The table below collects the calculated volume per atom, density and band gap of 12 crystals that contain sulfur, obtained with HSE12s in the unnamed plane-wave code. Unlike the other columns, the mean atomic mass comes from the formula, not from the calculations.

| crystal | structure | volume per atom (Å³) | mean atomic mass (u) | density (g/cm³) | band gap (eV) |
|---|---|---|---|---|---|
| VGeS4 | I4_1md | 18.49 | 42 | 3.77 | 0.00 |
| ScAgS2 | P-42_1m | 19.44 | 54 | 4.63 | 1.77 |
| GaCuTeS | Cc | 23.05 | 73 | 5.28 | 1.87 |
| NbS | NiAs type | 15.20 | 62 | 6.83 | 0.00 |
| GaCuS2 | I-42d | 19.02 | 49 | 4.31 | 2.47 |
| In2SeS | P4/mmm | 23.63 | 85 | 5.98 | 0.00 |
| YScAg2S4 | Cmm2 | 20.61 | 60 | 4.81 | 2.02 |
| Cu2ZnSnS4 | I-4 | 20.32 | 55 | 4.49 | 1.74 |
| GeS2 | rutile | 20.00 | 46 | 3.78 | 0.22 |
| AlWS4 | C2/m | 18.86 | 57 | 4.97 | 0.55 |
| Cu3AsSe3S | R3m | 20.89 | 67 | 5.31 | 0.00 |
| In2SeS | P4/nmm | 23.65 | 85 | 5.98 | 0.00 |

Crystals with a larger volume per atom mostly have a higher mean atomic mass as well. An exception appears with GeS2 and NbS. Although GeS2 has the larger volume per atom (20.00 Å³ against 15.20 Å³), its mean atomic mass of 46 u is lower than the 62 u of NbS. At the top of the range in volume per atom stands In2SeS (P4/nmm) with 23.65 Å³, while NbS, with 15.20 Å³, sits at the bottom.